# Crystals of space group I4/mmm: volume per atom and density

For 18 crystals of space group I4/mmm, the volume per atom and density were calculated with AM05 using VASP, and the results are given below. Mean atomic masses were taken from the formulas and did not come from the calculations.

```
crystal   volume per atom (Å³)  mean atomic mass (u)  density (g/cm³)
Pd                      14.593                 106.4           12.110
Sc2PC2                  12.418                  29.0            3.875
HfAl3                   16.733                  64.9            6.436
AuPd3                   15.058                 129.1           14.232
CuAuSn                  17.681                 126.4           11.872
KNi2Se2                 19.549                  62.9            5.342
TiTaGe                  16.638                 100.5           10.029
YNbSi4                  18.172                  49.0            4.480
YNi2B2C                 10.529                  40.0            6.306
Cr2Ga                   12.036                  57.9            7.989
AlRe2                   14.031                 133.1           15.756
Zr2Ag                   20.582                  96.8            7.808
Cr2Al                   12.166                  43.7            5.959
CeCu2Ge2                16.794                  82.5            8.157
CaNi2Si2                14.872                  42.7            4.771
CaCu2Si2                15.759                  44.7            4.707
AgAu2                   16.914                 167.3           16.422
Be12Pt                   8.344                  23.3            4.642
```

The calculated density was highest for AgAu2 (16.422 g/cm³) and lowest for Sc2PC2 (3.875 g/cm³). Crystals with a higher density mostly had a higher mean atomic mass as well. One exception was YNi2B2C: its density was higher than that of YNbSi4 (6.306 g/cm³ against 4.480 g/cm³), yet its mean atomic mass was lower (40.0 u against 49.0 u). Although its atoms were heavier, YNbSi4 was the less dense of the two because they took up more room, with a volume per atom of 18.172 Å³ against 10.529 Å³ for YNi2B2C. Averaged over the 3 crystals that contain gold, the density was 14.175 g/cm³. For the remaining crystals the mean was 7.224 g/cm³.